Calculated values (MACE-MPA-0+D3(BJ), MACE 0.3.16) of the density and maximum zone-centre phonon frequency without LO shift are listed for 16 crystals of space group Cm. The column of mean atomic mass is derived from the formula alone.

| crystal | density (g/cm³) | max. phonon at Γ, no LO shift (cm⁻¹) | mean atomic mass (u) |
|---|---|---|---|
| GaB3PN3 | 3.22 | 1049.89 | 21.89 |
| Sc2SiSnO7 | 4.05 | 1003.00 | 31.70 |
| ScAl3O6 | 3.64 | 908.39 | 22.19 |
| ScAlO3 | 3.78 | 802.90 | 23.99 |
| MgZn3Cd2O6 | 5.58 | 534.58 | 45.10 |
| In7As2P3N2 | 5.53 | 480.34 | 76.75 |
| W2Mo2SeS7 | 6.55 | 461.92 | 71.91 |
| W2MoSeS5 | 7.17 | 453.29 | 78.10 |
| Al6Se5S | 3.36 | 435.09 | 49.07 |
| Al3Ga3SbAs5 | 4.60 | 363.89 | 65.54 |
| ScAl2InSe6 | 4.82 | 354.06 | 68.76 |
| Ga3In2As5 | 5.37 | 252.51 | 81.34 |
| Mn2CuAsSe4 | 5.17 | 237.59 | 70.53 |
| Sb4Te3S3 | 5.81 | 233.66 | 96.60 |
| InSb3Te5Se | 6.44 | 172.26 | 119.71 |
| InBi4SbTe9 | 7.47 | 158.52 | 148.06 |

- In most cases, the crystal with the higher mean atomic mass has the lower maximum zone-centre phonon frequency without LO shift.
- In7As2P3N2 and Al3Ga3SbAs5 go against this. In7As2P3N2 has the higher mean atomic mass (76.75 u against 65.54 u), yet its maximum zone-centre phonon frequency without LO shift is higher: 480.34 cm⁻¹ against 363.89 cm⁻¹.
- Average maximum zone-centre phonon frequency without LO shift of the 4 crystals that contain oxygen: 812.22 cm⁻¹. Of the others: 387.75 cm⁻¹.

The calculations say nothing about whether every one of these crystals can be made. Some have only been described on paper.